# Table of elastic constant C12, Debye temperature and formation energy for crystals that contain gallium

The elastic constant C12, Debye temperature and formation energy given here for 17 crystals that contain gallium come from SevenNet-l3i5+D3(BJ) calculations in SevenNet.

| crystal | structure | C12 (GPa) | elastic Debye temperature (K) | formation energy (eV/atom) |
|---|---|---|---|---|
| GaInS3 | R3c | 84.7 | 207 | -0.632 |
| AgGaS2 | I-42d | 64.4 | 211 | -0.576 |
| LiGaSe2 | I-42d | 29.4 | 222 | -0.909 |
| RbGaH8N4 | P4/n | 4.9 | 290 | -0.436 |
| ScAlGa2S6 | R3 | 78.2 | 352 | -1.107 |
| Li2AlGaGe2 | R3m | 50.1 | 354 | -0.320 |
| ScGaCu2O4 | P-3m1 | 87.0 | 434 | -1.844 |
| Al4GaAsP4 | I-4 | 63.1 | 438 | -0.529 |
| Ga3In2N5 | R3m | 105.8 | 453 | -0.303 |
| Ga3SbO6 | R3 | 143.4 | 460 | -1.653 |
| Al4GaP5 | I-4 | 63.7 | 476 | -0.558 |
| YGaO3 | R32 | 141.2 | 481 | -2.644 |
| ScAlGa2O6 | R3 | 170.1 | 646 | -2.596 |
| Sc4GaN5 | R-3m | 136.6 | 719 | -1.731 |
| AlGaO3 | R32 | 164.4 | 735 | -2.500 |
| Sc8AlGaN10 | R-3m | 139.7 | 763 | -1.829 |
| Al5GaN6 | R3 | 142.9 | 822 | -1.389 |

Debye temperature and elastic constant C12 tend to rise together: a higher Debye temperature mostly means a higher elastic constant C12. Li2AlGaGe2 and GaInS3 run against the tendency. Li2AlGaGe2 has the higher Debye temperature, 354 K against 207 K, yet the lower elastic constant C12, 50.1 GPa against 84.7 GPa.

The Debye temperature of Al4GaP5 (476 K) nearly matches that of YGaO3 (481 K), while the elastic constant C12 differs clearly, 63.7 GPa against 141.2 GPa. The Debye temperature is highest for Al5GaN6 and lowest for GaInS3, at 822 K and 207 K.